We calculate the band gap and mean nearest-neighbour distance of 8 crystals that contain yttrium. We use PW91 and run the calculations in SIESTA 5.4.2. The table below shows the results.

```
crystal       structure  band gap (eV)  mean nearest-neighbour distance (Å)
Y4NbBi2SbO14       C2/m           1.94                                2.136
YGaN2              R-3m           1.57                                2.285
Y2AlInN4           P3m1           1.11                                2.114
Y2Al5InN8          R-3m           0.87                                2.163
CsYCdN2           P-4m2           0.25                                2.528
YBi2               Cmce           0.00                                3.203
YP2              P6/mmm           0.00                                2.630
YRh           CsCl type           0.00                                2.969
```

The mean nearest-neighbour distance of YBi2 is 3.203 Å. This is the largest value here. The smallest value belongs to Y2AlInN4, at 2.114 Å. The band gap and the mean nearest-neighbour distance tend to move in opposite directions. A larger band gap usually goes with a smaller mean nearest-neighbour distance. An exception is Y4NbBi2SbO14 against Y2AlInN4: Y4NbBi2SbO14 has the larger band gap of the two (1.94 eV against 1.11 eV), yet its mean nearest-neighbour distance of 2.136 Å is larger than that of Y2AlInN4 (2.114 Å).